Crystals that contain germanium, with maximum zone-centre phonon frequency without LO shift, minimum optical phonon frequency and minimum direct gap

We calculated the maximum zone-centre phonon frequency without LO shift, minimum optical phonon frequency and minimum direct gap of 11 crystals that contain germanium with r2SCAN, using GPAW 26.7.0. The table collects the results. Mean atomic mass is given for reference. It is determined by the formula, not computed.

| crystal | structure | mean atomic mass (u) | max. phonon at Γ, no LO shift (cm⁻¹) | min. optical phonon at Γ (cm⁻¹) | minimum direct gap (eV) |
|---|---|---|---|---|---|
| Si5Ge | P-3m1 | 35.5 | 515.0 | 59.1 | 1.39 |
| SiGe5 | I-4m2 | 65.2 | 402.5 | 80.2 | 0.74 |
| Si2GeSn | Pmm2 | 61.9 | 451.1 | 86.8 | 0.56 |
| Si2GeSn | P-4m2 | 61.9 | 384.1 | 85.7 | 0.49 |
| Si3Ge | Pmn2_1 | 39.2 | 497.8 | 80.2 | 0.62 |
| SiGe | Pmna | 50.4 | 495.5 | 81.2 | 0.80 |
| GeC | P6_3mc | 42.3 | 798.3 | 123.0 | 3.52 |
| SrGaGeH | P3m1 | 57.7 | 1191.9 | 115.5 | 0.96 |
| ZnGeCS | Pmm2 | 45.5 | 724.1 | 135.6 | 1.11 |
| Si7Ge | Pm | 33.7 | 506.5 | 90.5 | 0.60 |
| SiGe | I-4m2 | 50.4 | 479.1 | 90.9 | 0.77 |

Crystals with a higher maximum zone-centre phonon frequency without LO shift mostly have a larger minimum direct gap too. Si7Ge and SiGe (I-4m2) go against this. Si7Ge has the higher maximum zone-centre phonon frequency without LO shift, 506.5 cm⁻¹ to 479.1 cm⁻¹, while its minimum direct gap of 0.60 eV is smaller than the 0.77 eV of SiGe (I-4m2). The maximum zone-centre phonon frequency without LO shift ranges from 384.1 cm⁻¹ for Si2GeSn (P-4m2) up to 1191.9 cm⁻¹ for SrGaGeH.